I've put the maximum atomic spin moments of 9 crystals of three elements into the table below. The figures come from AM05 calculations run in Quantum ESPRESSO. Bear in mind that the structures were relaxed with a different method, r2SCAN, before these runs. Just to be clear, the mean atomic masses are not computed results but are simply derived from the formulae.

| crystal | structure | mean atomic mass (u) | max. spin moment of an atom (μB) |
|---|---|---|---|
| MnCdSe2 | Cm | 81.3 | 4.132 |
| MnNi6Sn | P4/mmm | 65.7 | 3.047 |
| RbNiCl3 | P6_3/mmc | 50.1 | 1.448 |
| HfVO4 | Pc | 48.9 | 0.756 |
| KCrS2 | R-3m | 38.8 | 2.797 |
| BaNi4O8 | R-3m | 38.5 | 1.030 |
| VCrO4 | Cmcm | 27.8 | 2.297 |
| TiVO4 | Pnc2 | 27.1 | 0.749 |
| VSiO4 | I4_1md | 23.8 | 0.773 |

Of all the crystals here, MnCdSe2 has the largest maximum atomic spin moment (4.132 μB) and TiVO4 the smallest (0.749 μB). The table suggests that the maximum atomic spin moment tends to be larger in crystals whose mean atomic mass is higher, at least as a rule.

Take HfVO4 and VCrO4, which do not fit: the mean atomic mass of HfVO4 is higher (48.9 u, against 27.8 u for VCrO4), whilst its maximum atomic spin moment is smaller (0.756 μB, against 2.297 μB). The mean atomic mass hardly differs between KCrS2 (38.8 u) and BaNi4O8 (38.5 u), whereas the maximum atomic spin moment does: 2.797 μB for KCrS2, 1.030 μB for BaNi4O8. If you take the 5 crystals that contain oxygen, their mean maximum atomic spin moment comes to 1.121 μB, against 2.856 μB for the remainder.